### Change in volume per atom, distance to the site's neighbours and substitution energy in a set of tin-doped crystals that contain nitrogen

Here we look at 11 tin-doped crystals that contain nitrogen. Their change in volume per atom, distance to the site's neighbours and substitution energy were calculated with SevenNet-0 in SevenNet and are given in the table.

```
crystal       crystal structure                                                                defect  change in volume (%)  mean distance to neighbours (Å)  substitution energy (eV)
Sc3In2N5                   Immm                                            Sn-doped, cell of 30 atoms                   0.8                            2.261                      5.42
TaNb5N6                      Cm                                            Sn-doped, cell of 36 atoms                   1.1                            2.268                      4.35
TaNb2CN2                   P3m1                                            Sn-doped, cell of 24 atoms                   1.6                            2.389                      3.72
TaMoN2                    P-3m1                                            Sn-doped, cell of 36 atoms                   1.4                            2.310                      3.27
Al2GaInN4                    Pm                                            Sn-doped, cell of 32 atoms                   1.9                            2.116                      1.31
Sc2AlGaIn2N6               Pmm2                                            Sn-doped, cell of 24 atoms                   0.2                            2.238                      0.89
Hf3InN4                   Pm-3m                                            Sn-doped, cell of 32 atoms                   0.3                            2.328                      0.80
ScAlIn2N4                  P2/m     Sn-doped, −1% biaxial strain in the (001) plane, cell of 32 atoms                   0.2                            2.223                      0.72
YSc2InN4                  I-4m2  Sn-doped, −0.75% biaxial strain in the (001) plane, cell of 40 atoms                   0.0                            2.326                      0.38
InN                 zinc blende                                            Sn-doped, cell of 32 atoms                  -0.7                            2.109                     -0.11
Zr2AlN                 P6_3/mmc                                            Sn-doped, cell of 32 atoms                   0.6                            3.158                     -0.33
```

The change in volume per atom spans from -0.7 % for Sn-doped InN to 1.9 % for Sn-doped Al2GaInN4. On the whole, the substitution energy goes up with the change in volume per atom: where the change in volume per atom is larger, the substitution energy tends to be higher too. Sn-doped Al2GaInN4 and Sn-doped Sc3In2N5 go against this. Although Sn-doped Al2GaInN4 has the larger change in volume per atom of the two, 1.9 % against 0.8 %, its substitution energy is lower, 1.31 eV against 5.42 eV. Among the crystals that contain tantalum, 3 in all, the mean change in volume per atom is 1.4 %, while the remaining crystals average 0.4 %. The defects considered here are neutral, with energies given for atoms exchanged with the pure elements.